Using rev-vdW-DF2 calculations run in VASP, the minimum direct gap and volume per atom were determined for 8 crystals that contain mercury. The results are shown below.

| crystal | minimum direct gap (eV) | volume per atom (Å³) |
|---|---|---|
| HgWTeO6 (P-42_1m) | 2.51 | 14.46 |
| MgHgO2 (R-3m) | 2.28 | 13.56 |
| Hg2WO4 (C2/c) | 1.77 | 16.52 |
| HgSbI2N (Amm2) | 1.42 | 32.84 |
| CrHg2O4 (C2/c) | 1.21 | 16.61 |
| HgPI2N (Amm2) | 1.18 | 31.47 |
| HgI2 (P4_2/nmc) | 0.94 | 40.75 |
| Mg3HgTe4 (R3m) | 0.64 | 34.34 |

Of the crystals listed, HgI2 has the largest volume per atom (40.75 Å³), while the smallest volume per atom belongs to MgHgO2 (13.56 Å³). On the whole, the volume per atom runs against the minimum direct gap, with crystals of larger minimum direct gap mostly showing a smaller volume per atom. The trend does not hold for every pair. For HgWTeO6 the minimum direct gap is 2.51 eV, larger than the 2.28 eV of MgHgO2, but the volume per atom of HgWTeO6 is 14.46 Å³, which is larger than the 13.56 Å³ found for MgHgO2. The 4 crystals that contain oxygen have a mean volume per atom of 15.29 Å³, while the mean for the remaining crystals is 34.85 Å³.